The table lists the maximum shift of a host atom, defect formation energy and outward shift of the neighbours of 9 point defects in crystals that contain titanium, calculated with MACE-MPA-0 in MACE 0.3.16.

```
crystal     crystal structure                                       defect  max. shift of a host atom (Å)  defect formation energy (eV)  mean outward shift of neighbours (Å)
Hf4TiCN4                  R3m    N vacancy (site 1 of 4), cell of 29 atoms                          0.123                          3.26                                 0.074
Ti3TaAl8                 Imm2   Ti vacancy (site 2 of 3), cell of 23 atoms                          0.094                          2.13                                -0.029
ZrTiPt2Sn2                R3m   Sn vacancy (4-fold site), cell of 23 atoms                          0.089                          3.57                                 0.021
Ti4C3N                   R-3m   Ti vacancy (next to 6 C), cell of 31 atoms                          0.070                          7.31                                 0.059
ZrTiSi2                Pmc2_1          Ti-on-Zr antisite, cell of 32 atoms                          0.070                          0.40                                -0.050
TiAl2Co3                 Pmma   Al vacancy (site 1 of 2), cell of 23 atoms                          0.055                          3.17                                -0.009
Zr3TiC4                 Pm-3m          Ti-on-Zr antisite, cell of 32 atoms                          0.053                          0.30                                -0.052
Ti                     P6/mmm  Ti vacancy (14-fold site), cell of 35 atoms                          0.024                          2.96                                 0.022
Ti6Al5Ga                 C2/m   Al vacancy (site 1 of 3), cell of 35 atoms                          0.022                          2.61                                -0.002
```

- The defect formation energy is highest for the Ti vacancy in Ti4C3N, at 7.31 eV, and lowest for the Ti-on-Zr antisite in Zr3TiC4, at 0.30 eV.
- There is a broad tendency for the defect formation energy and the outward shift of the neighbours to rise together, with some exceptions.
- The Sn vacancy in ZrTiPt2Sn2 and the N vacancy in Hf4TiCN4 run against this trend. The defect formation energy of the Sn vacancy in ZrTiPt2Sn2 is higher (3.57 eV versus 3.26 eV), while its outward shift of the neighbours is smaller (0.021 Å versus 0.074 Å).